### Crystals that contain phosphorus compared by volume per atom and Young's modulus

For 11 crystals that contain phosphorus, the table gives volume per atom and Young's modulus. The values come from r2SCAN+D3(BJ) calculations that I run in the unnamed plane-wave code.

| crystal | volume per atom (Å³) | Young's modulus (GPa) |
|---|---|---|
| PH2C8OF3 (P-1) | 11.8 | 15.51 |
| PH2C8SF3 (P-1) | 12.3 | 18.02 |
| PNF2 (Cmc2_1) | 13.4 | 19.83 |
| As3PTe6 (Cm) | 27.9 | 49.20 |
| In6Sb2As3P (P31m) | 29.6 | 64.93 |
| In4AsP3 (Cm) | 26.1 | 85.21 |
| BeCdSn2P4 (I-4) | 22.2 | 105.20 |
| Al4AsP3 (Cm) | 20.8 | 126.54 |
| Ga4AsP3 (Cm) | 20.6 | 138.10 |
| Ta2AsP (Pc) | 16.3 | 308.40 |
| TaP (I4_1md) | 15.5 | 340.90 |

Here the volume per atom and the Young's modulus seem unrelated, at least in any way the table makes clear. The volume per atom is largest for In6Sb2As3P, at 29.6 Å³, and smallest for PH2C8OF3, at 11.8 Å³.